Results for point defects in crystals that contain oxygen: distance to the site's neighbours and change in volume per atom

For each of 10 point defects in crystals that contain oxygen, the table lists the distance to the site's neighbours and change in volume per atom. These are computed values, obtained with PBEsol as implemented in VASP 6.6.1.

```
crystal    crystal structure                                            defect  mean distance to neighbours (Å)  change in volume (%)
Ag2O                    Cmme  12.5% N, +1.6% biaxial strain in the (110) plane                            1.978                  -1.0
ScAlCO                  R-3m                         N-doped, cell of 32 atoms                            1.978                  -0.8
ZrO2                  rutile                        Hf-doped, cell of 24 atoms                            2.080                  -0.4
MnCrO4                P2_1/m                                           12.5% N                            1.844                  -0.2
HfTiO4                Pmc2_1                        Zr-doped, cell of 24 atoms                            2.023                   0.4
MgZn2CdO4                 Pm                                          12.5% In                            2.084                   2.4
Sr2TiRuO6               I4/m                                           16.7% F                            2.138                   2.5
LuYO3                  P-3m1                        Sr-doped, cell of 30 atoms                            2.514                   3.0
Cu5Ag3O4                  Cm                                            20% Pb                            2.443                   7.3
SrSnO3                  Imma                                          8.33% Cl                            2.505                   9.2
```

Of the crystals in the table, SrSnO3 with 8.33% Cl has the largest change in volume per atom (9.2 %) and Ag2O with 12.5% N the smallest (-1.0 %). If one sorts the crystals by distance to the site's neighbours, the change in volume per atom mostly increases along with it: a larger distance to the site's neighbours tends to come with a larger change in volume per atom. Compare Ag2O with 12.5% N with MnCrO4 with 12.5% N. The distance to the site's neighbours of Ag2O with 12.5% N is larger (1.978 Å against 1.844 Å), while its change in volume per atom is smaller (-1.0 % against -0.2 %), contrary to the tendency. The distance to the site's neighbours hardly differs between Sr-doped LuYO3 (2.514 Å) and SrSnO3 with 8.33% Cl (2.505 Å), while the change in volume per atom does: 3.0 % for Sr-doped LuYO3, 9.2 % for SrSnO3 with 8.33% Cl.